### Crystals that contain cadmium: density of states near the Fermi level and Fermi velocity

The table below lists the density of states near the Fermi level and Fermi velocity of 8 crystals that contain cadmium, calculated with LDA in VASP 6.6.1. Structural relaxation was done separately, with PBEsol, prior to the calculations reported here. Mean atomic masses are listed for reference. They follow from the formulas rather than from the calculations.

```
crystal   structure  DOS within 0.2 eV of the Fermi level (states/eV per atom)  mean Fermi velocity (×10⁵ m/s)  mean atomic mass (u)
CdAu2Sn       F-43m                                                        0.4                          11.560                156.26
ZnCdPt2      P4/mmm                                                        0.2                          10.619                141.99
CdSnTeSe        R3m                                                        0.2                           5.455                109.42
Cd2AsI         P3m1                                                        0.2                           4.558                106.66
MnCdCoSi       P4mm                                                        0.4                           4.035                 63.59
CdGeAsP         R3m                                                        0.4                           4.007                 72.73
NaScCdHg       P4mm                                                        0.8                           3.785                 95.24
CrCdTe2         R3m                                                        0.5                           3.512                104.90
```

- On the whole, the Fermi velocity follows the mean atomic mass. Where the mean atomic mass is higher, the Fermi velocity is usually higher too.
- Not every pair follows it, however. For CrCdTe2 the mean atomic mass is 104.90 u and for MnCdCoSi it is 63.59 u, so CrCdTe2 has the higher mean atomic mass, but its Fermi velocity of 3.512 ×10⁵ m/s is lower than the 4.035 ×10⁵ m/s found for MnCdCoSi.
- The highest Fermi velocity in the set belongs to CdAu2Sn (11.560 ×10⁵ m/s), and the lowest belongs to CrCdTe2 (3.512 ×10⁵ m/s).